Below are 11 crystals that contain selenium, each with its minimum optical phonon frequency, shear modulus, longitudinal speed of sound and maximum zone-centre phonon frequency without LO shift as calculated with PBEsol in VASP.

```
crystal       structure  min. optical phonon at Γ (cm⁻¹)  shear modulus (GPa)  longitudinal speed of sound (km/s)  max. phonon at Γ, no LO shift (cm⁻¹)
GaBiSeO6           P312                            102.1                67.78                                 5.9                                 669.1
Li3TaTe2Se2        Cmm2                             35.8                 4.54                                 2.0                                 395.2
Mg3Cd3SeS5         P3m1                             27.1                17.18                                 4.7                                 386.8
Cd3Hg3Se5S         P3m1                             16.1                14.41                                 3.3                                 256.6
GaCuSe2           I-42d                             63.9                30.73                                 4.5                                 243.3
Mg5ZnSe6           Cmmm                            -27.6                44.11                                 5.2                                 228.5
SnPb4Se3S2         R-3m                             34.0                31.64                                 3.6                                 220.9
Ag2HgSnSe4        I-42m                             20.6                13.26                                 3.3                                 220.3
Zn2Cd3Hg3Se8       Cmm2                             21.3                17.00                                 3.5                                 213.3
ZnCd2HgSe4        P-4m2                             21.0                17.33                                 3.5                                 204.1
ZnCd3Te2Se2        P3m1                             25.7                16.23                                 3.5                                 192.7
```

Crystals with a higher shear modulus mostly have a higher longitudinal speed of sound as well. Counter to this tendency, the longitudinal speed of sound of SnPb4Se3S2 (3.6 km/s) is lower than that of Mg3Cd3SeS5 (4.7 km/s), even though the shear modulus of SnPb4Se3S2 is higher (31.64 GPa vs 17.18 GPa). For the 5 crystals that contain cadmium, the mean shear modulus comes to 16.43 GPa. The remaining crystals average 32.01 GPa. Of all entries, GaBiSeO6 reaches the highest shear modulus (67.78 GPa), while Li3TaTe2Se2 shows the lowest (4.54 GPa). The table lists negative phonon frequencies where they occur. A negative value stands for an imaginary frequency, and an imaginary frequency means the structure is not stable in this form.